## Crystals that contain molybdenum compared by formation energy, elastic constant C11, elastic constant C12 and elastic constant C33

Below, formation energy, elastic constant C11, elastic constant C12 and elastic constant C33 for 9 crystals that contain molybdenum. All of it was calculated in UPET 0.3.1 at the PET-MAD-S 1.6 level.

| crystal | structure | formation energy (eV/atom) | C11 (GPa) | C12 (GPa) | C33 (GPa) |
|---|---|---|---|---|---|
| Al5Mo | P6_322 | −0.2590 | 235.48 | 75.38 | 265 |
| VZn6Mo | P4/mmm | −0.1006 | 203.60 | 100.21 | 200 |
| Ti2MoSiC2 | P6_3mc | −0.7532 | 307.37 | 107.02 | 290 |
| Ti3Mo3C2N4 | P-3m1 | −0.7371 | 468.54 | 136.08 | 583 |
| TiNb2MoN4 | P-6m2 | −1.1462 | 489.47 | 138.18 | 635 |
| Zr2Mo2SiC3 | P6_3mc | −0.5288 | 337.20 | 148.87 | 275 |
| PdMoGe | P4/nmm | −0.1023 | 210.99 | 187.66 | 305 |
| Hf2Mo3C5 | R-3m | −0.4303 | 469.03 | 188.08 | 421 |
| HfMoCN | R3m | −0.8976 | 423.68 | 189.18 | 413 |

The highest formation energy belongs to VZn6Mo, at −0.1006 eV/atom, and the lowest formation energy to TiNb2MoN4, at −1.1462 eV/atom. Crystals with a higher formation energy tend to have a lower elastic constant C11, though not in every case. Compare Hf2Mo3C5 and Ti2MoSiC2. The formation energy of Hf2Mo3C5 is higher (−0.4303 eV/atom against −0.7532 eV/atom), but its elastic constant C11 is higher (469.03 GPa against 307.37 GPa). For the 3 crystals that contain nitrogen, the mean formation energy comes to −0.9270 eV/atom. The others average −0.3624 eV/atom.